Listed below are the mean nearest-neighbour distance and band gap of 13 crystals that contain sulfur, as obtained from calculations at the PBE0 level with VASP. The column for mean atomic mass is derived from the chemical formulae rather than from the calculations.

| crystal | structure | mean nearest-neighbour distance (Å) | band gap (eV) | mean atomic mass (u) |
|---|---|---|---|---|
| Mg2GaAgS4 | I-42m | 2.36 | 4.0 | 44.3 |
| MgSnPbS3 | P3m1 | 2.79 | 1.2 | 74.4 |
| Mg2InCuS4 | I-42m | 2.40 | 3.2 | 44.4 |
| Mg2AlCuS4 | I-42m | 2.32 | 4.2 | 33.4 |
| CdS | wurtzite | 2.55 | 2.8 | 72.2 |
| Mg2ScCuS4 | I-42m | 2.40 | 3.9 | 35.7 |
| MgS | wurtzite | 2.45 | 5.2 | 28.2 |
| KMg2GaS4 | I-42m | 2.42 | 4.5 | 35.7 |
| HgPbS2 | P-4m2 | 2.65 | 1.9 | 118.0 |
| HgS | wurtzite | 2.56 | 1.1 | 116.3 |
| Mg2GaAuS4 | I-42m | 2.35 | 3.2 | 55.4 |
| LiMg2GaS4 | I-42m | 2.35 | 5.1 | 31.7 |
| ZnS | wurtzite | 2.35 | 4.0 | 48.7 |

MgS shows the largest band gap in the set, 5.2 eV, while the smallest band gap, 1.1 eV, is found for HgS. Crystals with a larger band gap tend to have a lower mean atomic mass, although the trend is not without exceptions. One departure from the trend concerns Mg2GaAgS4 and Mg2ScCuS4. With 4.0 eV against 3.9 eV, Mg2GaAgS4 has the larger band gap, but its mean atomic mass (44.3 u) is higher than that of Mg2ScCuS4 (35.7 u).